**Notes on crystals that contain potassium: band gap, volume per atom and density**

Below you find the band gap, volume per atom and density for 11 crystals that contain potassium. The numbers are calculated values. We used optB88-vdW in SIESTA 5.4.2. Mean atomic mass comes straight from the chemical formula, not from the calculations.

| crystal | band gap (eV) | volume per atom (Å³) | mean atomic mass (u) | density (g/cm³) |
|---|---|---|---|---|
| KNa3F4 (Pm-3m) | 5.584 | 14.771 | 23 | 2.6 |
| KNaF2 (P4/mmm) | 5.579 | 16.440 | 25 | 2.5 |
| K3NaF4 (Pm-3m) | 5.731 | 17.830 | 27 | 2.5 |
| K4Li2AsP (Amm2) | 0.841 | 29.250 | 35 | 2.0 |
| KS (rock salt) | 0.000 | 32.549 | 36 | 1.8 |
| KS (NiAs type) | 0.000 | 28.476 | 36 | 2.1 |
| KNbO3 (R-3) | 3.806 | 15.216 | 36 | 3.9 |
| KMg2AsS (I-4m2) | 1.072 | 29.934 | 39 | 2.2 |
| RbKMg4As2S2 (C222) | 1.049 | 30.581 | 44 | 2.4 |
| KTa2AgS6 (Cmmm) | 0.000 | 21.129 | 70 | 5.5 |
| RbKAu2 (Heusler) | 0.000 | 30.642 | 130 | 7.0 |

The mean band gap is 5.631 eV for the 3 crystals that contain sodium. It is 0.846 eV for all the others. The band gap and the mean atomic mass mostly move in opposite directions here. Where the band gap is larger, the mean atomic mass is usually lower. Take RbKMg4As2S2 and KS (rock salt). The band gap of RbKMg4As2S2 is larger, 1.049 eV against 0.000 eV. But its mean atomic mass is higher, 44 u against 36 u.